Covered here: 10 crystals of space group P-3m1, each with its Fermi velocity, lattice parameter a, formation energy and density as calculated by optB88-vdW in CP2K 2026.2.

| crystal | mean Fermi velocity (×10⁵ m/s) | a (Å) | formation energy (eV/atom) | density (g/cm³) |
|---|---|---|---|---|
| AlAuTe2 | 5.914 | 4.10 | -0.088 | 7.74 |
| IrRu | 5.126 | 2.75 | -0.019 | 17.07 |
| ZrTaN2 | 4.865 | 3.03 | -1.440 | 10.68 |
| HfTaN2 | 4.733 | 3.00 | -1.446 | 14.13 |
| RhRu | 4.376 | 2.74 | -0.010 | 11.98 |
| RuMo | 4.287 | 2.78 | 0.110 | 10.85 |
| TiTaN2 | 3.386 | 2.94 | -1.501 | 10.26 |
| CaLa2Hf | 2.648 | 3.59 | 0.197 | 6.06 |
| CaLa2Zr | 2.597 | 3.61 | 0.171 | 4.96 |
| CaLa2Ti | 2.197 | 3.60 | 0.299 | 4.59 |

In general, a higher density goes with a higher Fermi velocity in this table. RhRu and AlAuTe2 run against this tendency: RhRu has the higher density of the two (11.98 g/cm³ against 7.74 g/cm³), yet its Fermi velocity is lower (4.376 ×10⁵ m/s against 5.914 ×10⁵ m/s). Among all entries, AlAuTe2 shows the highest Fermi velocity (5.914 ×10⁵ m/s) and CaLa2Ti the lowest (2.197 ×10⁵ m/s). Averaged over the 3 crystals that contain calcium, the Fermi velocity is 2.481 ×10⁵ m/s. For the rest, it is 4.670 ×10⁵ m/s. No monotonic trend in Fermi velocity appears down the group: TiTaN2 3.386 ×10⁵ m/s, ZrTaN2 4.865 ×10⁵ m/s, HfTaN2 4.733 ×10⁵ m/s.